The band gaps shown here for 6 crystals of space group Pm that contain bromine were obtained by calculation, with r2SCAN as the method and VASP 6.6.1 as the program. For the structures themselves we relied on a previous relaxation with PBE+D3(BJ). The mean atomic mass is not a calculated result. It follows directly from the formula.

```
crystal     band gap (eV)  mean atomic mass (u)
Hf2I3Br3            0.000                 122.2
Zr2I3Br3            0.000                 100.4
NbInP2Br2           0.205                  71.6
Ti2I2BrCl3          0.199                  67.0
VInP2Br2            0.245                  64.6
Mg2BrCl3            5.732                  39.1
```

Among the crystals, 3 contain iodine. Their mean band gap is 0.066 eV, whereas that of the others is 2.061 eV. The band gap and the mean atomic mass tend to run against each other. Where the band gap is larger, the mean atomic mass is mostly lower. One exception is NbInP2Br2 compared with Ti2I2BrCl3. Although the band gap of NbInP2Br2 is larger, at 0.205 eV against 0.199 eV, its mean atomic mass of 71.6 u is higher than the 67.0 u of Ti2I2BrCl3.